Here are 7 crystals of space group P3m1 with their bulk modulus, formation energy and minimum optical phonon frequency, all calculated with rVV10 in the unnamed plane-wave code.

```
crystal     bulk modulus (GPa)  formation energy (eV/atom)  min. optical phonon at Γ (cm⁻¹)
TaW3Se2S6                   57                     −0.8315                             14.4
CrMo3Se4S4                  53                     −0.7132                             18.0
V2TeSe2S                    38                     −0.6153                             27.5
In4TeSeS2                   29                     −0.4736                             20.1
PtTeO                       98                     −0.3236                             95.3
SnBiBr                      30                     −0.3158                             45.8
HgGeS                       24                     −0.2306                             23.5
```

On the whole, the formation energy rises with the minimum optical phonon frequency: where the minimum optical phonon frequency is higher, the formation energy tends to be higher too. Against this tendency, PtTeO has a higher minimum optical phonon frequency than HgGeS (95.3 cm⁻¹ against 23.5 cm⁻¹) and yet a lower formation energy (−0.3236 eV/atom against −0.2306 eV/atom).

Of the crystals in the table, 4 contain selenium. Their mean formation energy is −0.6584 eV/atom, against −0.2900 eV/atom for the others. The formation energy ranges from −0.8315 eV/atom for TaW3Se2S6 up to −0.2306 eV/atom for HgGeS.